# Elastic constant C11 and estimated Vickers hardness of crystals of three elements: calculated values

For 6 crystals of three elements, the elastic constant C11 and estimated Vickers hardness were calculated with vdW-DF-C09, using SIESTA. The results are collected in the following table.

| crystal | C11 (GPa) | estimated Vickers hardness (GPa) |
|---|---|---|
| GaAlSb2 (R3m) | 97 | 4.43 |
| GaAlAs2 (R3m) | 131 | 6.04 |
| In2PN (P-4m2) | 141 | 4.95 |
| Al2PN (R3m) | 181 | 8.31 |
| GaBP2 (P3m1) | 208 | 11.72 |
| GaBP2 (R3m) | 209 | 11.77 |

The highest elastic constant C11 in the table was that of GaBP2 (R3m), 209 GPa, and the lowest was that of GaAlSb2, 97 GPa. As a tendency, the estimated Vickers hardness increased along with the elastic constant C11 across the table. An exception was found in In2PN and GaAlAs2. Although the elastic constant C11 was higher for In2PN (141 GPa) than for GaAlAs2 (131 GPa), the estimated Vickers hardness of In2PN was lower: 4.95 GPa against 6.04 GPa. Crystals that contain aluminium, of which there were 3, had a mean elastic constant C11 of 136 GPa, compared with 186 GPa for all others.